The following band gaps of 9 crystals of four elements were calculated with ABINIT 10.8.3 at the revPBE level. The crystal structures were relaxed beforehand with PBE. The mean atomic mass is not a calculated result but follows from the formula.

| crystal | mean atomic mass (u) | band gap (eV) |
|---|---|---|
| BaCaHf2O6 (P4/mmm) | 63 | 3.76 |
| HfWH2O6 (R-3) | 46 | 2.17 |
| Ba2ZrSnO6 (P4/mmm) | 58 | 1.99 |
| BaSrTi2O6 (Fm-3m) | 42 | 1.85 |
| Na2TaNbO6 (P4mm) | 42 | 1.77 |
| ZnHgSeS (R3m) | 94 | 0.25 |
| SrLi4TeC (R3m) | 36 | 0.00 |
| Ca6SnPbO2 (Fm-3m) | 60 | 0.00 |
| AlBSbAs (Pmm2) | 59 | 0.00 |

Knowing the mean atomic mass of a crystal here says little about its band gap. Ba2ZrSnO6 and AlBSbAs nearly match in mean atomic mass, at 58 u and 59 u, while their band gaps of 1.99 eV and 0.00 eV are well apart.

The band gaps here come from revPBE, which usually gives smaller values than measurement.